Calculated surface energy and mean nearest-neighbour distance across films that contain zirconium

This table covers 10 films that contain zirconium. Its columns show the surface energy and mean nearest-neighbour distance. Each value is the result of a calculation with PET-OMAD-S, done in UPET.

| crystal | crystal structure | film | surface energy (J/m²) | mean nearest-neighbour distance (Å) |
|---|---|---|---|---|
| ZrB12(001) | Fm-3m | 11.1 Å | 3.5 | 1.74 |
| Zr3Ti2VC6(010) | C2/m | 9.6 Å | 3.3 | 2.07 |
| ZrN(110) | rock salt | 11.4 Å | 2.8 | 2.20 |
| ZrAg(001) | P4/nmm | 6.5 Å | 2.3 | 2.85 |
| ZrHfN(100) | Pmn2_1 | 8.1 Å | 2.3 | 2.14 |
| ZrSi(010) | Pnma | 7.5 Å | 2.0 | 2.55 |
| Zr2SiGe(010) | P2_1/m | 3.9 Å | 1.9 | 2.57 |
| Zr2Ir(101) | I4/mcm | 8.5 Å | 1.8 | 2.66 |
| ZrSn2(010) | Fddd | 4.8 Å | 1.3 | 2.92 |
| ZrS(001) | P4/nmm | 16.1 Å | 0.3 | 2.60 |

In most cases, the crystal with the higher surface energy has the smaller mean nearest-neighbour distance. The tendency does not hold for ZrAg(001) and Zr2SiGe(010). With 2.3 J/m² against 1.9 J/m², ZrAg(001) has the higher surface energy, but with 2.85 Å against 2.57 Å, its mean nearest-neighbour distance is larger.